Point defects in crystals that contain silver: distance to the site's neighbours and change in volume per atom

For 9 point defects in crystals that contain silver, distance to the site's neighbours and change in volume per atom were calculated with VASP at the r2SCAN level, and the results are collected below.

```
crystal     crystal structure                      defect  mean distance to neighbours (Å)  change in volume (%)
Ag2PdO2                  Immm                       25% N                            2.087                  -1.5
Ag5Pb2O6                P-31m                     16.7% N                            2.163                  -1.7
AgSbS                    Pnma   P-doped, cell of 24 atoms                            2.434                  -0.5
InAgSe2                 I-42d                      25% Zn                            2.492                  -0.1
AlCd2AgTe4               Amm2                      25% Fe                            2.672                  -2.6
Al2AgPd               Heusler                      25% Si                            2.702                   0.1
Ga2CuAgSe4                I-4  Pb-doped, cell of 32 atoms                            2.893                   5.4
CuAg2Sn                    Pm                      25% Au                            2.931                   2.4
InAg                       Pm                      20% Cd                            3.154                   4.1
```

- Crystals with a larger change in volume per atom mostly have a larger distance to the site's neighbours as well, though not in every case.
- The trend does not hold for Ag2PdO2 with 25% N and AlCd2AgTe4 with 25% Fe. Although Ag2PdO2 with 25% N has the larger change in volume per atom (-1.5 % against -2.6 %), its distance to the site's neighbours is smaller: 2.087 Å against 2.672 Å.
- Ranked by distance to the site's neighbours, InAg with 20% Cd stands at the top with 3.154 Å and Ag2PdO2 with 25% N at the bottom with 2.087 Å.